**Calculated minimum direct gap and ionisation energy for films with (001) faces**

For 11 films with (001) faces, the minimum direct gap and ionisation energy were calculated at the HSE06 level in VASP. The results are tabulated below. The geometries used were taken from prior relaxations with PBEsol.

```
crystal         crystal structure                     film  minimum direct gap (eV)  ionisation energy (eV)
PtP2(001)                    Pa-3                    5.7 Å                    1.033                     5.8
NaBH4(001)               P4_2/nmc                    8.7 Å                    6.907                     7.7
Rb2CaH3Br(001)                  –  15 Å, Br at the surface                    5.023                     6.6
CdS(001)                rock salt                    8.1 Å                    2.542                     5.6
ZrGeO4(001)                I4_1/a                    5.3 Å                    5.606                     8.6
PtSnS(001)                  P2_13                    6.1 Å                    1.481                     5.8
YbH2(001)                    Pnma                    9.8 Å                    3.826                     5.0
SnF2(001)                P4_12_12                   12.4 Å                    5.048                     6.3
Al2O3(001)                   C2/m                   10.9 Å                    4.415                     7.8
RbBr(001)                       –  10 Å, Rb at the surface                    5.424                     6.7
PbSe(001)               rock salt                    9.3 Å                    1.171                     4.7
```

ZrGeO4(001) came out with the highest ionisation energy, 8.6 eV. At the other end, PbSe(001) gave 4.7 eV. A higher ionisation energy mostly went together with a larger minimum direct gap. Against the tendency, PtP2(001) shows a higher ionisation energy than YbH2(001) (5.8 eV vs. 5.0 eV), while its minimum direct gap is smaller (1.033 eV vs. 3.826 eV). Similar ionisation energy did not mean similar minimum direct gap here: NaBH4(001) and Al2O3(001) had 7.7 eV and 7.8 eV, but 6.907 eV and 4.415 eV.